The following table presents the density and mean nearest-neighbour distance of 12 crystals that contain gallium, as calculated with PET-OMat-S using UPET.

| crystal | structure | density (g/cm³) | mean nearest-neighbour distance (Å) |
|---|---|---|---|
| NaGaP2S7 | C2 | 2.251 | 2.178 |
| Al2GaAs2P | Cm | 3.721 | 2.420 |
| Ga7P5N2 | R3m | 4.377 | 2.211 |
| Al2Ga2Sb3As | C2 | 4.627 | 2.581 |
| Ga2SbAsP2 | Imm2 | 4.649 | 2.474 |
| GaAlN2 | C2 | 4.758 | 1.900 |
| Ga3Sb2As | P-4m2 | 5.239 | 2.617 |
| GaIn4Bi2P3 | Imm2 | 5.713 | 2.659 |
| LuMgGa3In3 | P-4m2 | 7.126 | 3.084 |
| LuGa3 | Cu3Au type | 8.435 | 2.990 |
| TaNbGa6 | P4/mmm | 8.944 | 2.707 |
| GaInNi4Sn2 | Pmmm | 8.964 | 2.610 |

The table shows a tendency for the density to increase along with the mean nearest-neighbour distance, such that crystals with a larger mean nearest-neighbour distance mostly have a higher density. One deviation concerns Al2GaAs2P and GaAlN2. The mean nearest-neighbour distance is larger for Al2GaAs2P, at 2.420 Å against 1.900 Å, but the density of Al2GaAs2P, 3.721 g/cm³, is lower than that of GaAlN2, 4.758 g/cm³. Ga3Sb2As and GaInNi4Sn2 have nearly the same mean nearest-neighbour distance, 2.617 Å and 2.610 Å, yet their densities differ clearly, at 5.239 g/cm³ and 8.964 g/cm³. Among the crystals in the table, 5 contain phosphorus. Their mean density is 4.142 g/cm³, compared with 6.870 g/cm³ for the remainder.